### Table of distance to the site's neighbours, substitution energy and change in volume per atom: point defects in crystals that contain calcium

This table holds the distance to the site's neighbours, substitution energy and change in volume per atom of 14 point defects in crystals that contain calcium, calculated with MACE-MPA-0 in MACE.

```
crystal	crystal structure	defect	mean distance to neighbours (Å)	substitution energy (eV)	change in volume (%)
Ca3SiO5	R3m	Cl-doped, cell of 27 atoms	2.2100	3.77	4.683
CaZnC2O6	R-3	Ga-doped, cell of 40 atoms	1.7766	1.82	3.867
CaAl2O4	P2_1/m	Hg-doped, cell of 56 atoms	2.2341	9.61	3.467
CaSiO3	P-1	Ga-doped, cell of 30 atoms	1.8411	4.89	2.941
CaCuO2	P4/mmm	Sr-doped, cell of 32 atoms	2.5984	0.35	1.509
CaCdF4	R-3m	Au-doped, cell of 24 atoms	2.4526	10.01	1.275
CaAl2Si2	P-3m1	Zn-doped, cell of 30 atoms	2.5303	0.32	-0.017
CaSc2O4	Cmcm	In-doped, cell of 42 atoms	2.3529	4.32	-0.224
Ca2AuN	Cmcm	O-doped, cell of 32 atoms	2.4553	-4.38	-0.484
Ca2Au2Pb	P4/mbm	As-doped, cell of 30 atoms	3.4684	-0.13	-0.950
NaCaSiHO4	P2_1	Li-doped, cell of 32 atoms	2.4072	-0.19	-1.306
Ca3PCl3	Pm-3m	C-doped, cell of 28 atoms	2.6268	3.93	-3.177
Ca2Si	Pnma	Co-doped, cell of 24 atoms	2.5280	1.59	-3.390
CaMgSi	Pnma	Ta-doped, cell of 24 atoms	3.1402	2.47	-4.817
```

- Of all entries, As-doped Ca2Au2Pb comes out with the largest distance to the site's neighbours (3.4684 Å). The smallest distance to the site's neighbours is that of Ga-doped CaZnC2O6, at 1.7766 Å.
- On the whole, the distance to the site's neighbours is smaller where the change in volume per atom is larger.
- One pair that does not fit is Sr-doped CaCuO2 (change in volume per atom 1.509 %, distance to the site's neighbours 2.5984 Å) and Li-doped NaCaSiHO4 (change in volume per atom -1.306 %, distance to the site's neighbours 2.4072 Å). The change in volume per atom of Sr-doped CaCuO2 is larger, and still its distance to the site's neighbours is larger.
- As-doped Ca2Au2Pb and Co-doped Ca2Si also go against the trend: As-doped Ca2Au2Pb has the larger change in volume per atom (-0.950 % against -3.390 %), yet its distance to the site's neighbours is larger, 3.4684 Å against 2.5280 Å for Co-doped Ca2Si.
- Averaged over the 7 crystals that contain oxygen, the distance to the site's neighbours is 2.2029 Å. For the rest it is 2.7431 Å.

Defect energies are for neutral defects, with atoms exchanged with the pure elements.